The table below lists the Poisson's ratio, lattice parameter a and density of 17 crystals of space group P-3m1 that contain nitrogen, all calculated with MACE-MPA-0 in MACE 0.3.16.

```
crystal    Poisson's ratio  a (Å)  density (g/cm³)
YSc2N3               0.191   3.30              4.8
Sc5AlN6              0.203   3.15              4.2
Sc5InN6              0.210   3.23              5.0
Zr3C2N               0.219   3.32              6.7
Sc5GaN6              0.220   3.18              4.7
LaY2N3               0.230   3.56              6.2
HfCrN2               0.259   3.07             10.0
Y2InN3               0.263   3.46              6.5
Ti2NbN3              0.274   3.03              6.4
TiVN2                0.297   2.89              5.7
HfMo2N3              0.299   2.96             10.6
TiNb2MoN4            0.300   2.92              7.7
NbVN2                0.305   2.88              7.2
TaW2MoN4             0.310   2.86             14.2
TaVN2                0.313   2.91             10.8
Zr2SiN3              0.329   3.08              6.4
TiNb2N3              0.333   3.05              7.3
```

Of all entries, TiNb2N3 shows the highest Poisson's ratio and YSc2N3 the lowest. On the whole, the Poisson's ratio is higher where the density is higher, although the trend is not strict. Among the departures from this tendency is HfCrN2. Its density of 10.0 g/cm³ exceeds the 6.4 g/cm³ of Zr2SiN3, whereas its Poisson's ratio (0.259) is lower than the 0.329 found for Zr2SiN3. Likewise, Zr3C2N has a higher density than TiVN2 (6.7 g/cm³ and 5.7 g/cm³, respectively), but the Poisson's ratio of Zr3C2N is lower: 0.219, compared with 0.297 for TiVN2. Consider Y2InN3 and Zr2SiN3: their densities nearly coincide (6.5 g/cm³ and 6.4 g/cm³), whereas the Poisson's ratio is 0.263 for the former and 0.329 for the latter. If we separate the 4 crystals that contain scandium from the rest, their mean Poisson's ratio is 0.206, against 0.287 for the others.